### A table of crystals of space group P4/mmm that contain oxygen and their density and mean nearest-neighbour distance

The table lists 17 crystals of space group P4/mmm that contain oxygen. For each one it gives the density and mean nearest-neighbour distance. All values were calculated with r2SCAN+rVV10 in the unnamed code.

```
crystal,density (g/cm³),mean nearest-neighbour distance (Å)
MgHfAl2O6,6.240,1.9437
SrTiAl2O6,4.869,1.9551
Mg3ZnO4,4.495,2.0961
Ba2HfMnO6,7.688,2.1341
Ba2ZrMnO6,6.511,2.1365
Sr2ZrTiO6,5.247,2.1425
TaInPb2O6,9.774,2.1488
Ba2HfTiO6,7.303,2.1711
KLaSn2O6,6.399,2.1772
Ba2NbInO6,6.712,2.1778
CsKNb2O6,5.677,2.1885
SrHf3O6,8.841,2.1903
BaSn2PbO6,8.221,2.2090
Ca3ZnO4,4.078,2.2152
Ca3MgO4,3.404,2.2316
ZrHfPb2O6,9.166,2.2340
Ba2TaBiO6,8.066,2.2464
```

Knowing the mean nearest-neighbour distance of a crystal in this table tells you little about its density. Ca3MgO4 and ZrHfPb2O6 have nearly the same mean nearest-neighbour distance, 2.2316 Å and 2.2340 Å. Their density differs clearly, though: 3.404 g/cm³ against 9.166 g/cm³. Ba2TaBiO6 has the largest mean nearest-neighbour distance in the table, at 2.2464 Å. MgHfAl2O6 has the smallest, at 1.9437 Å. Whether all of these crystals can be made is a separate question. These calculations do not answer it. Some of the crystals are known only on paper.